All values in the table were calculated with PET-MAD-S 1.6 using UPET. They cover the mean nearest-neighbour distance and surface energy of 9 films with (001) faces.

```
crystal           crystal structure    film  mean nearest-neighbour distance (Å)  surface energy (J/m²)
Ti2Ta2Nb2C3(001)               C2/m  14.5 Å                               2.1360                  2.517
Al4Cu(001)                     Immm  21.1 Å                               2.6917                  1.179
RuSi(001)                     P2_13  11.8 Å                               2.3978                  2.327
RbBr(001)                 rock salt  13.6 Å                               3.4285                  0.128
TiS2(001)                     Fd-3m   9.8 Å                               2.3306                  0.473
BeAu(001)                     P2_13   7.0 Å                               2.3606                  1.202
LuN(001)                  rock salt   9.5 Å                               2.2949                  1.524
CdSb4(001)                   P2_1/c  13.6 Å                               2.8330                  0.420
TaC(001)                  rock salt   4.5 Å                               2.1971                  1.849
```

The highest surface energy belongs to Ti2Ta2Nb2C3(001) and the lowest surface energy to RbBr(001). A larger mean nearest-neighbour distance mostly goes with a lower surface energy. The trend does not hold for RuSi(001) compared with TiS2(001). With a mean nearest-neighbour distance of 2.3978 Å against 2.3306 Å, RuSi(001) still has the higher surface energy, 2.327 J/m² against 0.473 J/m². TiS2(001) and LuN(001) have nearly the same mean nearest-neighbour distance (2.3306 Å and 2.2949 Å) but clearly different surface energies (0.473 J/m² and 1.524 J/m²).